Computed minimum direct gap and effective hole mass of crystals of four elements

Listed here are 9 crystals of four elements together with their minimum direct gap and effective hole mass, each obtained from a WC calculation in GPAW. The geometries are taken from an earlier relaxation carried out with PBEsol.

| crystal | minimum direct gap (eV) | hole mass (mₑ) |
|---|---|---|
| Mg2SiGeO6 (Cc) | 3.40 | 2.30 |
| MgZnSn2O6 (R3) | 2.06 | 2.03 |
| HfTiSn2O8 (C2/m) | 2.02 | 1.70 |
| LiTa2AuO6 (R3) | 1.66 | 1.37 |
| NaZnHBr2 (Pmmm) | 2.35 | 0.80 |
| Ba2InSbS5 (Cmc2_1) | 1.66 | 0.70 |
| MgZn2CdO4 (Pm) | 0.75 | 0.52 |
| Zn2Pb2SeS3 (P3m1) | 1.44 | 0.51 |
| LiIn2AgSe4 (I-4) | 0.75 | 0.29 |

As a rule, though with exceptions, a crystal whose effective hole mass is larger also has a larger minimum direct gap. Not every pair follows it, however. For HfTiSn2O8 the effective hole mass is 1.70 mₑ and for NaZnHBr2 it is 0.80 mₑ, so HfTiSn2O8 has the larger effective hole mass, but its minimum direct gap of 2.02 eV is smaller than the 2.35 eV found for NaZnHBr2.